For 11 crystals of space group P3m1, the table gives the mean nearest-neighbour distance and Fermi velocity as calculated with PBE in Quantum ESPRESSO 7.5.

```
crystal   mean nearest-neighbour distance (Å)  mean Fermi velocity (×10⁵ m/s)
InSn                                    3.342                           9.204
NiAuSnBi                                2.692                           7.039
In2NiSn                                 2.815                           6.906
TaRuN2                                  1.985                           5.407
VMoC                                    2.056                           4.552
CdGeBiN                                 2.209                           3.545
Hf2AlCu                                 2.753                           3.235
NbAlN2                                  1.955                           3.046
CoNiRu2                                 2.532                           3.046
TaWN2                                   1.977                           2.661
AlMoN2                                  1.921                           2.293
```

As a tendency, the mean nearest-neighbour distance is larger in those crystals whose Fermi velocity is higher. TaRuN2 and Hf2AlCu depart from this pattern. The Fermi velocity is higher for TaRuN2 (5.407 ×10⁵ m/s) than for Hf2AlCu (3.235 ×10⁵ m/s), yet the mean nearest-neighbour distance of TaRuN2, at 1.985 Å, is smaller than the 2.753 Å found for Hf2AlCu. No crystal here exceeds InSn in mean nearest-neighbour distance, and none falls below AlMoN2.